Using VASP 6.6.1 at the r2SCAN+D3(BJ) level, I obtained the minimum direct gaps of 6 crystals of space group Imm2, as listed below. I did not relax the structures again, as this had been done beforehand with PBE+D3(BJ). I did not calculate the mean atomic mass. It is fixed by the chemical formula alone.

| crystal | minimum direct gap (eV) | mean atomic mass (u) |
|---|---|---|
| AlB3N4 | 3.30 | 14.43 |
| Al3B5N8 | 2.05 | 15.44 |
| GaB3P2N2 | 2.03 | 24.01 |
| Sb2CO5 | 1.68 | 41.94 |
| SiSb2O5 | 1.60 | 43.95 |
| GeSb2O5 | 1.17 | 49.52 |

The minimum direct gap is largest for AlB3N4, with 3.30 eV, and smallest for GeSb2O5, with 1.17 eV. I find that the order by minimum direct gap is the exact reverse of the order by mean atomic mass for every crystal in the table. Averaged over the 3 crystals that contain boron, the minimum direct gap is 2.46 eV. The remaining crystals average 1.48 eV.